Calculated values of minimum optical phonon frequency, formation energy, mean nearest-neighbour distance and maximum zone-centre phonon frequency without LO shift for crystals that contain zirconium

For 6 crystals that contain zirconium I calculated the minimum optical phonon frequency, formation energy, mean nearest-neighbour distance and maximum zone-centre phonon frequency without LO shift with MACE-MPA-0, running the calculations in MACE 0.3.16. The results are in the table that follows.

| crystal | structure | min. optical phonon at Γ (cm⁻¹) | formation energy (eV/atom) | mean nearest-neighbour distance (Å) | max. phonon at Γ, no LO shift (cm⁻¹) |
|---|---|---|---|---|---|
| NaZr2BiO6 | R3 | 108 | -2.717 | 2.14 | 735 |
| Zr3HfSi4 | Pmma | -31 | -0.539 | 2.72 | 360 |
| Zr2TiSiO8 | P-4m2 | -169 | -2.932 | 1.94 | 690 |
| Zr2HfSiS8 | P-4m2 | -78 | -0.979 | 2.47 | 345 |
| LiLaZrTiO6 | P2/m | -257 | -3.169 | 2.10 | 764 |
| Zr3Si2O10 | C2/m | 51 | -3.060 | 1.83 | 934 |

The mean nearest-neighbour distance ranges from 1.83 Å for Zr3Si2O10 to 2.72 Å for Zr3HfSi4. Crystals with a larger mean nearest-neighbour distance mostly have a higher formation energy as well. The tendency does not hold for LiLaZrTiO6 and Zr2TiSiO8. The mean nearest-neighbour distance of LiLaZrTiO6 is 2.10 Å and that of Zr2TiSiO8 is 1.94 Å, but the formation energy of LiLaZrTiO6, -3.169 eV/atom, is lower than the -2.932 eV/atom of Zr2TiSiO8. In the table below I list a negative frequency wherever the calculation gave an imaginary one. An imaginary frequency means that the structure is not stable in this form.